Formation energy and band gap for a set of crystals of two elements

We calculate the formation energy and band gap of 9 crystals of two elements with r2SCAN+D3(BJ), using the unnamed code, and collect the values in the table below. Unlike the other values, the mean atomic mass follows from the formula and requires no calculation.

| crystal | mean atomic mass (u) | formation energy (eV/atom) | band gap (eV) |
|---|---|---|---|
| Al2O3 (Cmc2_1) | 20.39 | -3.218 | 5.023 |
| NbF4 (I4/mmm) | 33.78 | -3.160 | 0.000 |
| CO2 (R-3c) | 14.67 | -1.398 | 7.342 |
| TaS2 (R3m) | 81.69 | -1.280 | 0.000 |
| IrO2 (rutile) | 74.74 | -0.948 | 0.000 |
| InP (zinc blende) | 72.90 | -0.362 | 1.107 |
| InBi (zinc blende) | 161.90 | -0.049 | 0.000 |
| Ga3In5 (Fmmm) | 97.91 | 0.085 | 0.000 |
| Ga7In (I4/mmm) | 75.36 | 0.137 | 0.000 |

Where the mean atomic mass is higher, the formation energy is mostly higher too. The tendency does not hold for TaS2 and InP. With 81.69 u against 72.90 u, TaS2 has the higher mean atomic mass, yet its formation energy is lower: -1.280 eV/atom against -0.362 eV/atom. Another exception appears with InBi and Ga7In. The mean atomic mass of InBi is higher, 161.90 u compared with 75.36 u for Ga7In, but its formation energy (-0.049 eV/atom) is lower than that of Ga7In (0.137 eV/atom). The mean formation energy is -0.047 eV/atom among the 4 crystals that contain indium and -2.001 eV/atom among the others.